For 11 crystals of four elements, the band gaps were calculated with PBE0@PBE using GPAW 26.7.0, and the results are given below. The crystal structures had been relaxed with PBE before these calculations. Mean atomic masses were taken from the formulas and did not come from the calculations.

| crystal | band gap (eV) | mean atomic mass (u) |
|---|---|---|
| Al4GaSbP4 (Cm) | 2.0 | 42 |
| AlGaIn2S6 (R3) | 2.2 | 52 |
| InTlIBr (P4mm) | 2.9 | 132 |
| MgZnSeS (P3m1) | 3.4 | 50 |
| HfSi2GeO8 (I-4m2) | 3.6 | 36 |
| ZrPbSeO2 (P4mm) | 3.7 | 82 |
| Zn2GeSnO6 (R3) | 4.0 | 42 |
| Sr2Hf3PbO9 (P4/mmm) | 5.2 | 71 |
| Al2GaBN4 (P3m1) | 5.3 | 24 |
| Cs2Zn2Br3Cl3 (P-6m2) | 5.5 | 74 |
| NaYZr2O6 (Amm2) | 5.7 | 39 |

Comparing band gap with mean atomic mass for these crystals gave no clear tendency in either direction.